This table holds calculated minimum optical phonon frequency, Debye temperature and maximum zone-centre phonon frequency without LO shift for 11 crystals that contain silicon. The method is PET-OMat-S, and the program is UPET.

```
crystal,structure,min. optical phonon at Γ (cm⁻¹),elastic Debye temperature (K),"max. phonon at Γ, no LO shift (cm⁻¹)"
NaPdSi2,Cmcm,58.0,255,424.61
NiIrRu2Si8,P2/m,59.4,362,373.74
Si14GePb,P-4m2,71.5,473,481.43
ZnSiN2,R-3m,85.2,597,708.99
CoNiPtSi6,I4mm,89.2,358,390.65
HfTi2V2Si3,Pmmm,91.8,395,382.71
Si3Sn,P-4m2,97.6,397,445.92
NbNiRuSi2,I-4m2,99.7,412,515.94
ZrHfMo2Si2,Pmc2_1,107.0,458,392.04
SrLi2Si2,I4/mmm,126.3,412,431.41
RuSi,P2_13,130.4,460,429.71
```

Crystals with a higher maximum zone-centre phonon frequency without LO shift mostly have a higher Debye temperature too. NaPdSi2 and HfTi2V2Si3 go against this. NaPdSi2 has the higher maximum zone-centre phonon frequency without LO shift, 424.61 cm⁻¹ to 382.71 cm⁻¹, while its Debye temperature of 255 K is lower than the 395 K of HfTi2V2Si3. Another pair that does not fit is Si3Sn and ZrHfMo2Si2. With 445.92 cm⁻¹ against 392.04 cm⁻¹, Si3Sn has the higher maximum zone-centre phonon frequency without LO shift. Its Debye temperature, however, is lower: 397 K for Si3Sn against 458 K for ZrHfMo2Si2. The maximum zone-centre phonon frequency without LO shift ranges from 373.74 cm⁻¹ for NiIrRu2Si8 up to 708.99 cm⁻¹ for ZnSiN2. The maximum zone-centre phonon frequency without LO shift of NaPdSi2 is 424.61 cm⁻¹, that of SrLi2Si2 431.41 cm⁻¹, close to each other. Yet the Debye temperature is 255 K for NaPdSi2 and 412 K for SrLi2Si2.